The following table gathers calculated band gap and effective electron mass for 7 crystals that contain aluminium. The calculations were performed in GPAW at the rSCAN level. All structures had been relaxed beforehand at the r2SCAN+D3(BJ) level.

```
crystal            band gap (eV)  electron mass (mₑ)
ScAlSe3 (P3m1)               1.7               0.592
Al2TeSe (P-6m2)              1.2               0.557
AlGaIn2Te4 (P3m1)            0.8               0.294
AlInTe2 (P-6m2)              1.0               0.358
AlCl3 (C2/m)                 5.8               0.969
Al2TeSe (R3m)                1.2               0.387
Al8Te3Se3S2 (Pm)             1.3               0.567
```

At 0.969 mₑ, the effective electron mass of AlCl3 is the largest in the table, whereas that of AlGaIn2Te4, at 0.294 mₑ, is the smallest. A larger band gap tends to accompany a larger effective electron mass in this table.